## Computed values of mean nearest-neighbour distance and minimum direct gap for crystals that contain lead

For 17 crystals that contain lead, the table gives the mean nearest-neighbour distance and minimum direct gap as calculated with r2SCAN in the unnamed plane-wave code. The column of mean atomic mass follows from the chemical formula and was not calculated.

```
crystal                    mean nearest-neighbour distance (Å)  mean atomic mass (u)  minimum direct gap (eV)
Pb2TeSe (C2/m)                                          3.1435                   155                     0.86
Pb3TeS2 (P-3m1)                                         3.0440                   136                     0.85
Pb3Te2Se (P3m1)                                         2.9696                   159                     1.34
ZnPb2Se2S (I-4m2)                                       2.6698                   112                     1.16
ZnSiPbSe4 (I-4)                                         2.4141                    88                     1.69
BaSrZrPbO6 (Pmmm)                                       2.2605                    62                     2.52
SrPbO3 (P6_3mc)                                         2.2288                    69                     1.88
BaSn2PbO6 (P4/mmm)                                      2.2157                    68                     2.64
PbZrO3 (Imma)                                           2.2046                    69                     2.70
SrHf2PbO6 (P4mm)                                        2.1611                    75                     3.93
HfPbO3 (P4mm)                                           2.1371                    87                     3.10
PbTiO3 (cubic perovskite)                               2.1305                    61                     1.92
SrTi2PbO6 (I-42m)                                       2.1084                    49                     2.36
LaZrAlPbO6 (F-43m)                                      2.0951                    56                     3.68
CaTi2PbO6 (P4/mmm)                                      2.0941                    44                     2.47
PbTiO3 (R3m)                                            1.9843                    61                     2.73
PbTiO3 (I4/m)                                           1.9130                    61                     2.64
```

The largest minimum direct gap in the table belongs to SrHf2PbO6, the smallest minimum direct gap to Pb3TeS2. The mean nearest-neighbour distance and the minimum direct gap mostly move in opposite directions: crystals with a larger mean nearest-neighbour distance usually show a smaller minimum direct gap.

The tendency does not hold for SrHf2PbO6 and PbTiO3 (I4/m). Although SrHf2PbO6 has a larger mean nearest-neighbour distance (2.1611 Å, compared with 1.9130 Å), its minimum direct gap is larger: 3.93 eV against 2.64 eV. Averaged over the 12 crystals that contain oxygen, the minimum direct gap is 2.71 eV. Over the remaining crystals it is 1.18 eV. Although the mean nearest-neighbour distance of PbTiO3 (cubic perovskite) (2.1305 Å) is close to that of LaZrAlPbO6 (2.0951 Å), their minimum direct gaps differ clearly, at 1.92 eV and 3.68 eV.